For 17 crystals that contain sulfur, the density and volume per atom below were computed with revPBE using the unnamed plane-wave code. The column of mean atomic mass is taken from the formula alone.

```
crystal             mean atomic mass (u)  density (g/cm³)  volume per atom (Å³)
PbS (rock salt)                   119.63            7.135                 27.84
PbS (WC type)                     119.63            7.032                 28.25
EuS (rock salt)                    92.01            5.888                 25.95
ZrS (rock salt)                    61.64            5.652                 18.11
CuS (rock salt)                    47.80            5.303                 14.97
SnS (Cmcm)                         75.38            5.035                 24.86
SnS (rock salt)                    75.38            4.896                 25.57
MnS (zinc blende)                  43.50            4.589                 15.74
CdS (zinc blende)                  72.23            4.476                 26.80
BaS (rock salt)                    84.70            4.115                 34.18
MnS (rock salt)                    43.50            4.109                 17.58
ZnS (zinc blende)                  48.72            3.905                 20.72
ScS (rock salt)                    38.51            3.527                 18.13
SnS (zinc blende)                  75.38            3.503                 35.74
MgS (rock salt)                    28.18            2.559                 18.29
MgS (zinc blende)                  28.18            1.979                 23.65
K2S (antifluorite)                 36.75            1.670                 36.55
```

At the extremes of density stand PbS (rock salt) with 7.135 g/cm³ and K2S with 1.670 g/cm³. The mean atomic mass mostly rises with the density: a higher density tends to come with a higher mean atomic mass. Compare MnS (zinc blende) and SnS (zinc blende): the density is 4.589 g/cm³ against 3.503 g/cm³, so higher for MnS (zinc blende), but the mean atomic mass of MnS (zinc blende), 43.50 u, is lower than the 75.38 u of SnS (zinc blende). Although the atoms of SnS (zinc blende) are heavier, its volume per atom of 35.74 Å³, against 15.74 Å³ for MnS (zinc blende), makes it the less dense of the two. ScS and SnS (zinc blende) have nearly the same density (3.527 g/cm³, 3.503 g/cm³) but clearly different mean atomic masses (38.51 u, 75.38 u).